For 11 crystals of space group P4/mmm, the table shows the elastic constant C12, transverse speed of sound and mean nearest-neighbour distance. These were obtained from LDA calculations in VASP.

```
crystal    C12 (GPa)  transverse speed of sound (km/s)  mean nearest-neighbour distance (Å)
Fe2CoNi           32                               3.6                                2.398
K2TaNbSe6         39                               2.4                                2.712
Mg3ZnSe4          43                               3.1                                2.649
K2TaNbS6          43                               3.3                                2.584
K2TaNbO6          82                               4.6                                2.141
BaScO2F           92                               3.9                                2.217
BaHf2PbO6         99                               3.3                                2.215
Al2CoCu          131                               3.6                                2.455
BaGaO2F          138                               3.6                                2.123
TiTaCo6          217                               3.6                                2.474
HfNbN2           334                               3.8                                2.204
```

Most crystals with a larger mean nearest-neighbour distance have a lower transverse speed of sound. The rule is not strict. The tendency fails for BaScO2F and BaGaO2F. Of the two, BaScO2F has the larger mean nearest-neighbour distance, with 2.217 Å against 2.123 Å. But the transverse speed of sound of BaScO2F is higher: 3.9 km/s against 3.6 km/s. Among the crystals, 4 contain oxygen. Their mean transverse speed of sound is 3.8 km/s, against 3.3 km/s for the rest.